Films that contain nickel: net spin moment per atom, surface energy and work function

Calculations with PBE in VASP gave the net spin moment per atom, surface energy and work function of 13 films that contain nickel. The table shows the results.

```json
[
  {"crystal": "NiPdPt2(110)", "crystal structure": "Pmmm", "film": "4.5 Å", "net moment per atom (μB)": 0.46, "surface energy (J/m²)": 1.517, "work function (eV)": 5.349},
  {"crystal": "NiAu(10-10)", "crystal structure": "R-3m", "film": "4.9 Å", "net moment per atom (μB)": 0.35, "surface energy (J/m²)": 1.025, "work function (eV)": 5.168},
  {"crystal": "Ni3Pd2(001)", "crystal structure": "C2/m", "film": "16.4 Å", "net moment per atom (μB)": 0.57, "surface energy (J/m²)": 1.794, "work function (eV)": 4.833},
  {"crystal": "Ni2Pt(010)", "crystal structure": "P2_1/m", "film": "4.0 Å", "net moment per atom (μB)": 0.70, "surface energy (J/m²)": 2.034, "work function (eV)": 4.764},
  {"crystal": "Ni2Cu3(10-11)", "crystal structure": "R-3m", "film": "4.4 Å", "net moment per atom (μB)": 0.18, "surface energy (J/m²)": 1.853, "work function (eV)": 4.740},
  {"crystal": "Ni5Ag2(100)", "crystal structure": "C2/m", "film": "15.3 Å", "net moment per atom (μB)": 0.40, "surface energy (J/m²)": 1.568, "work function (eV)": 4.711},
  {"crystal": "MnNiGe(11-20)", "crystal structure": "P6_3/mmc", "film": "8.2 Å", "net moment per atom (μB)": 1.11, "surface energy (J/m²)": 1.393, "work function (eV)": 4.622},
  {"crystal": "Fe2Ni(110)", "crystal structure": "I4/mmm", "film": "5.3 Å", "net moment per atom (μB)": 2.11, "surface energy (J/m²)": 2.350, "work function (eV)": 4.469},
  {"crystal": "Fe2NiNO(110)", "crystal structure": "I4mm", "film": "7.9 Å", "net moment per atom (μB)": 1.47, "surface energy (J/m²)": 0.843, "work function (eV)": 4.399},
  {"crystal": "MnFeNi(110)", "crystal structure": "I4mm", "film": "5.2 Å", "net moment per atom (μB)": 2.42, "surface energy (J/m²)": 2.084, "work function (eV)": 4.347},
  {"crystal": "MnGaNiAg(110)", "crystal structure": "P4mm", "film": "6.1 Å", "net moment per atom (μB)": 0.95, "surface energy (J/m²)": 1.179, "work function (eV)": 4.307},
  {"crystal": "Fe2CoNi(100)", "crystal structure": "Imm2", "film": "7.4 Å", "net moment per atom (μB)": 1.96, "surface energy (J/m²)": 2.139, "work function (eV)": 4.209},
  {"crystal": "FeNi(11-20)", "crystal structure": "WC type", "film": "7.5 Å", "net moment per atom (μB)": 1.70, "surface energy (J/m²)": 2.183, "work function (eV)": 4.201}
]
```

The net spin moment per atom is largest for MnFeNi(110), at 2.42 μB. It is smallest for Ni2Cu3(10-11), at 0.18 μB. The work function and the net spin moment per atom tend to move in opposite directions. A larger work function usually goes with a smaller net spin moment per atom. NiPdPt2(110) and Ni2Cu3(10-11) go against this trend. NiPdPt2(110) has the larger work function of the two, 5.349 eV against 4.740 eV. Yet its net spin moment per atom is larger: 0.46 μB against 0.18 μB. Compare MnFeNi(110) and MnGaNiAg(110). Their work function is almost equal, at 4.347 eV and 4.307 eV. Their net spin moment per atom differs, at 2.42 μB and 0.95 μB. Among these crystals, 5 contain iron. Their mean net spin moment per atom is 1.93 μB. For the rest it is 0.59 μB.